Calculated Young's modulus, density and Debye temperature of crystals that contain hafnium

The table lists the calculated Young's modulus, density and Debye temperature of 6 crystals that contain hafnium, obtained at the r2SCAN level with VASP 6.6.1. Unlike the other columns, the mean atomic mass required no calculation beyond the formula.

```
crystal  structure  Young's modulus (GPa)  density (g/cm³)  mean atomic mass (u)  elastic Debye temperature (K)
HfV3C4       Pm-3m                  494.7             7.96                 47.42                         775.98
Y2HfB6        R-3m                  428.7             6.86                 46.80                         763.54
ZrHf3N4      Pm-3m                  423.3            12.19                 85.34                         543.42
HfSnO4     P-42_1m                  268.6             8.13                 60.20                         514.03
HfB      rock salt                  238.6            11.20                 94.65                         396.96
HfSe       WC type                  210.3            11.12                128.73                         339.59
```

The Young's modulus ranged from 210.3 GPa for HfSe to 494.7 GPa for HfV3C4. The order by Debye temperature and the order by Young's modulus were identical.